Here are 15 point defects in crystals that contain fluorine. For each I give the maximum shift of a host atom and defect formation energy as I calculated them at the SevenNet-0 level with SevenNet.

| crystal | crystal structure | defect | max. shift of a host atom (Å) | defect formation energy (eV) |
|---|---|---|---|---|
| Rb2SnF6 | P-3 | Rb vacancy, cell of 26 atoms | 0.226 | 5.313 |
| CsBe2BO3F2 | R32 | Cs interstitial, cell of 37 atoms | 0.581 | 1.272 |
| BaCuF4 | Cmc2_1 | Ba vacancy, cell of 23 atoms | 0.389 | 9.603 |
| Ca2NF | R-3m | Ca vacancy, cell of 27 atoms | 0.311 | 4.123 |
| PbClF | P4/nmm | Pb vacancy, cell of 23 atoms | 0.270 | 4.595 |
| Na2LiF3 | P-3m1 | Na vacancy, cell of 23 atoms | 0.170 | 5.327 |
| H4NF | P6_3mc | H vacancy (site 2 of 2), cell of 35 atoms | 0.365 | 2.999 |
| BaAlGeF | P4/nmm | Cu interstitial, cell of 33 atoms | 0.569 | 1.047 |
| CaF2 | fluorite | F vacancy, cell of 23 atoms | 0.040 | 6.867 |
| AlF3 | Cmcm | Al vacancy (site 1 of 2), cell of 23 atoms | 0.275 | 3.446 |
| AgHF2 | R-3m | F vacancy, cell of 51 atoms | 0.433 | 3.118 |
| GdOF | R-3m | Gd interstitial, cell of 25 atoms | 0.188 | 5.999 |
| CdSnF6 | R-3 | Cd vacancy, cell of 31 atoms | 0.178 | 8.124 |
| LaH2F | P6/mmm | F vacancy, cell of 31 atoms | 0.081 | 5.375 |
| PbF2 | Pnma | F interstitial, cell of 25 atoms | 1.301 | 2.821 |

I see a general trend: a larger maximum shift of a host atom usually comes with a lower defect formation energy. Compare the Ba vacancy in BaCuF4 with the Rb vacancy in Rb2SnF6. The maximum shift of a host atom of the Ba vacancy in BaCuF4 is 0.389 Å, that of the Rb vacancy in Rb2SnF6 0.226 Å, but the defect formation energy of the Ba vacancy in BaCuF4, 9.603 eV, is higher than that of the Rb vacancy in Rb2SnF6, 5.313 eV. The defects are neutral, and their energies are for atoms exchanged with the pure elements.